This table gives the Young's modulus, volume per atom, bulk modulus and elastic constant C11 of 7 crystals that contain phosphorus. Every value was computed with AM05 using Quantum ESPRESSO 7.5.

| crystal | structure | Young's modulus (GPa) | volume per atom (Å³) | bulk modulus (GPa) | C11 (GPa) |
|---|---|---|---|---|---|
| Ir2P | antifluorite | 282 | 14.0 | 310.14 | 640.8 |
| VFeP | half-Heusler | 312 | 12.2 | 237.43 | 383.9 |
| BP | zinc blende | 370 | 11.6 | 167.01 | 343.5 |
| AlP | zinc blende | 117 | 20.6 | 84.64 | 126.2 |
| GaP | zinc blende | 131 | 20.3 | 82.10 | 132.2 |
| InP | zinc blende | 84 | 25.6 | 63.99 | 92.7 |
| CaLiP | P-62m | 100 | 19.0 | 51.54 | 95.0 |

- Crystals with a higher Young's modulus mostly have a smaller volume per atom, though there are exceptions.
- For AlP (Young's modulus 117 GPa, volume per atom 20.6 Å³) and CaLiP (Young's modulus 100 GPa, volume per atom 19.0 Å³), the tendency fails: the higher Young's modulus belongs to AlP, yet its volume per atom is larger.
- InP has the largest volume per atom in the table, at 25.6 Å³, and BP the smallest, at 11.6 Å³.